How crystals that contain arsenic compare in elastic constant C12 and maximum zone-centre phonon frequency without LO shift

The table below lists the elastic constant C12 and maximum zone-centre phonon frequency without LO shift of 19 crystals that contain arsenic, all calculated with PET-MAD-S 1.6 in UPET.

```
crystal	C12 (GPa)	max. phonon at Γ, no LO shift (cm⁻¹)
BeGeAs2 (P3m1)	40.67	524.72
BaSrCdAs2 (P3m1)	33.63	160.43
Ga3SbAsP (P3m1)	35.34	343.18
Al5As2P2N (R3m)	80.11	713.49
NaAsTe2 (P4/mbm)	15.15	162.02
Al4GaSbAs4 (R3m)	39.99	380.36
Al2Ga4As3N3 (P3m1)	54.18	752.78
GaInAs2 (P-4m2)	22.93	238.65
CdSn2As2 (R-3m)	35.11	179.16
Al2Ga3SbAs4 (R3m)	36.05	372.38
Na2Be2SbAs (P-6m2)	33.10	604.31
In5SbAs2P2 (I-4m2)	27.84	308.29
Li2Be2SbAs (P-6m2)	53.14	633.88
B8Sb3As2P3 (P3m1)	69.08	775.93
AlGaIn4As6 (P3m1)	43.58	365.51
RbMg2AsS (I-4m2)	31.71	404.24
GaIn4As5 (I-4)	37.18	232.55
Ga2SbAs (P-4m2)	18.96	245.73
Al7Sb6As (R3m)	34.21	353.62
```

Crystals with a higher maximum zone-centre phonon frequency without LO shift mostly have a higher elastic constant C12 as well. With a maximum zone-centre phonon frequency without LO shift of 404.24 cm⁻¹, RbMg2AsS outranks GaIn4As5 at 232.55 cm⁻¹. Its elastic constant C12, however, comes out lower: 31.71 GPa for RbMg2AsS against 37.18 GPa for GaIn4As5. Na2Be2SbAs likewise defies the tendency when set against AlGaIn4As6. Its maximum zone-centre phonon frequency without LO shift reaches 604.31 cm⁻¹, while AlGaIn4As6 stops at 365.51 cm⁻¹. Yet the elastic constant C12 of Na2Be2SbAs, 33.10 GPa, is lower than that of AlGaIn4As6, 43.58 GPa. The highest elastic constant C12 belongs to Al5As2P2N (80.11 GPa) and the lowest to NaAsTe2 (15.15 GPa).

Whether every one of these crystals can be made is a question such calculations leave open. Some exist only on paper.